The table below lists the lattice parameter b, density, band gap and lattice parameter a of 11 crystals of space group P-1 that contain oxygen. I calculated all values with PBE in CP2K. PBE usually underestimates band gaps compared with measurement.

```
crystal,b (Å),density (g/cm³),band gap (eV),a (Å)
Zr7N4O8,6.26,5.752,2.72,6.190
Zr2HfSnO8,5.87,6.484,2.34,4.878
ZrHfSn2O8,5.85,6.812,2.16,4.855
Zr7P4O8,6.73,4.783,0.62,6.515
Zr7As4O8,6.85,5.498,0.19,6.608
Ta2NbWO8,5.70,9.053,0.00,4.966
LaYH2O4,6.23,4.886,4.01,4.409
Ba2ZrHfAg4O8,6.99,6.125,2.00,6.600
Si2GeSnO8,5.26,5.441,1.91,4.486
Ba3Ge2B6O16,7.82,4.315,4.04,5.177
HfSiGeSnO8,5.52,6.736,1.68,4.630
```

The lattice parameter a ranges from 4.409 Å for LaYH2O4 up to 6.608 Å for Zr7As4O8. Crystals with a larger lattice parameter b mostly have a larger lattice parameter a as well.

One counterexample is LaYH2O4 compared with Ta2NbWO8. Its lattice parameter b is larger (6.23 Å versus 5.70 Å), while its lattice parameter a is smaller (4.409 Å versus 4.966 Å). The mean lattice parameter a is 5.941 Å among the 6 crystals that contain zirconium and 4.734 Å among the others. When I follow one element down its group, the lattice parameter a increases without exception: Zr7N4O8 6.190 Å, Zr7P4O8 6.515 Å, Zr7As4O8 6.608 Å. The lattice parameter b is nearly the same for Zr7N4O8 and LaYH2O4 (6.26 Å and 6.23 Å), yet their lattice parameters a differ clearly: 6.190 Å and 4.409 Å.